**Crystals that contain cobalt: calculated elastic constant C11 and shear modulus**

For each of 12 crystals that contain cobalt, we calculated the elastic constant C11 and shear modulus with PET-OMat-S, using UPET.

```
crystal       structure  C11 (GPa)  shear modulus (GPa)
CoNiPt             I4mm      359.8                 97.1
Fe2CoNi2Pt3         R3m      351.5                 81.8
MgCoO2             R-3m      289.8                102.4
Al2CoIr         Heusler      274.9                 89.0
AlCo6Mo          P4/mmm      257.1                 96.8
Co4Ni3Cu          P-4m2      245.3                 86.6
Al4CoNiPt2         I4mm      233.0                 48.6
AlCoCuIr          F-43m      219.3                 65.5
Co2RuSi6         I4/mmm      218.9                 57.8
LuCo5            P6/mmm      196.3                 55.2
CoAu3        Cu3Au type      147.7                 20.5
Y2CoAg           P4/mmm      122.8                 31.7
```

- The highest shear modulus in the table, 102.4 GPa, is found for MgCoO2. At the other end, CoAu3 has the lowest shear modulus, 20.5 GPa.
- Where the elastic constant C11 is higher, the shear modulus is usually higher too.
- The rule does not hold for every pair. Although Fe2CoNi2Pt3 has the higher elastic constant C11 (351.5 GPa, compared with 257.1 GPa for AlCo6Mo), its shear modulus of 81.8 GPa is lower than the 96.8 GPa of AlCo6Mo.
- The same kind of exception appears for Al4CoNiPt2 and Co2RuSi6. With 233.0 GPa, Al4CoNiPt2 has a higher elastic constant C11 than Co2RuSi6, which has 218.9 GPa. Even so, the shear modulus of Al4CoNiPt2 (48.6 GPa) is lower than that of Co2RuSi6 (57.8 GPa).